The lattice parameters a of some crystals of space group P3m1

For 6 crystals of space group P3m1, we worked out the lattice parameters a. The method was PBE+D3, and the program was SIESTA 5.4.2. The table shows the values. The mean atomic mass is not a calculated result. It follows from the formula.

| crystal | mean atomic mass (u) | a (Å) |
|---|---|---|
| GaAlN2 | 31.18 | 3.1608 |
| AlIn2P3 | 58.26 | 4.0977 |
| In3As2P | 87.55 | 4.2945 |
| Ga4In2Sb4AsP | 91.79 | 4.3523 |
| MgZnTe2 | 86.22 | 4.4578 |
| HgZnTe2 | 130.29 | 4.4948 |

Crystals with a larger lattice parameter a mostly have a higher mean atomic mass as well. This is a trend, not a strict rule. MgZnTe2 does not fit the trend when compared with In3As2P. It has the larger lattice parameter a of the two (4.4578 Å and 4.2945 Å). However, its mean atomic mass is lower (86.22 u and 87.55 u). The lattice parameter a of MgZnTe2 (4.4578 Å) is close to that of HgZnTe2 (4.4948 Å). The mean atomic mass is not close, though. It is 86.22 u for MgZnTe2 and 130.29 u for HgZnTe2.